### Computed values for films with (010) faces: electron affinity, ionisation energy and band gap

Calculations with RPBE, performed in VASP 6.6.1, provide the electron affinity, ionisation energy and band gap of 9 films with (010) faces, which are shown in the table. Structural relaxation was done separately, with PBE, before the properties were calculated.

| crystal | crystal structure | film | electron affinity (eV) | ionisation energy (eV) | band gap (eV) |
|---|---|---|---|---|---|
| ZrHfO4(010) | Pc | 10.6 Å | 2.84 | 6.90 | 4.060 |
| ZnCd2Se2S(010) | Cm | 8.4 Å | 4.06 | 5.75 | 1.695 |
| Si3Ge(010) | P2_1/m | 3.9 Å, H-capped | 2.63 | 5.53 | 2.900 |
| Zn2Cd2Hg2Te3Se3(010) | – | 9 Å, Se at the surface | 4.40 | 5.29 | 0.886 |
| LiBC5(010) | Amm2 | 7.6 Å | 4.52 | 5.18 | 0.661 |
| ZnCdHgTe3(010) | – | 9 Å, Te at the surface | 3.92 | 5.06 | 1.130 |
| AlGaInAs3(010) | Imm2 | 10.4 Å | 4.03 | 4.89 | 0.861 |
| GaIn4As5(010) | Imm2 | 10.8 Å | 4.16 | 4.79 | 0.632 |
| Pb5SeS4(010) | C2/m | 8.6 Å | 3.15 | 4.56 | 1.413 |

In general, the electron affinity is smaller where the band gap is larger, with some exceptions. Not every pair follows this rule. With 1.695 eV against 1.130 eV, ZnCd2Se2S(010) has a larger band gap than ZnCdHgTe3(010), but its electron affinity is larger: 4.06 eV compared with 3.92 eV. Of all the entries, GaIn4As5(010) shows the smallest band gap and ZrHfO4(010) the largest, with values of 0.632 eV and 4.060 eV respectively.